Computed values of band gaps: crystals that contain aluminium

Calculations with PBE+D3(BJ) in CP2K gave the band gaps shown here for 13 crystals that contain aluminium. Lattice parameters and atomic positions come from an earlier relaxation with PBE. The mean atomic mass is not a calculated result. It follows from the chemical formula.

```
crystal	band gap (eV)	mean atomic mass (u)
AlGa2N3 (P3m1)	2.2	34.74
Al2AsP (P3m1)	1.7	39.96
Al3As2P (P3m1)	1.5	43.63
AlGa2P3 (P3m1)	1.4	43.23
Al2InAs2P (Imm2)	1.1	58.27
AlSb (wurtzite)	0.9	74.37
AlGaIn2N4 (Pm)	0.8	47.80
Ga3AlAs4 (Cm)	0.4	66.98
BaSrAl4Ga4 (C2/m)	0.0	61.18
AlInSe3 (R-3c)	0.0	75.74
BaAl2SiPb (P3m1)	0.0	85.32
SrAl3Ga (Cmme)	0.0	47.66
AlGa3In3Sb7 (R3m)	0.0	102.35
```

- Crystals with a larger band gap tend to have a lower mean atomic mass.
- The tendency does not hold in every case. Compare AlSb and SrAl3Ga: the former has the larger band gap (0.9 eV against 0.0 eV), but its mean atomic mass is higher (74.37 u against 47.66 u).
- Averaged over the 4 crystals that contain phosphorus, the band gap is 1.4 eV. Over the others it is 0.5 eV.

Some of these crystals exist only on paper, and calculations of this kind do not show which of them can be made.